The table below lists the volume per atom and band gap of 12 crystals of space group R-3m that contain fluorine, which I calculated with PBE in GPAW 26.7.0.

```
crystal     volume per atom (Å³)  band gap (eV)
KNaF2                       16.2           5.96
CsKF2                       24.0           5.62
CsRbF2                      26.1           5.39
SrPbF4                      17.4           4.58
Cs2BrF                      38.1           4.31
Rb4PdPtF12                  19.0           1.60
Sr2NF                       19.3           1.47
ScCuF4                      12.3           0.68
CsAuF2                      21.0           0.41
GaCuF4                      11.4           0.00
Ag2IF                       20.7           0.00
Pb2PF                       23.5           0.00
```

The volume per atom ranged from 11.4 Å³ for GaCuF4 up to 38.1 Å³ for Cs2BrF. In this table the band gap and the volume per atom showed no clear relation. Taking only the 4 crystals that contain caesium, I got a mean volume per atom of 27.3 Å³. The others gave a mean of 17.5 Å³. As is usual for PBE, the calculated band gaps were likely smaller than measured ones.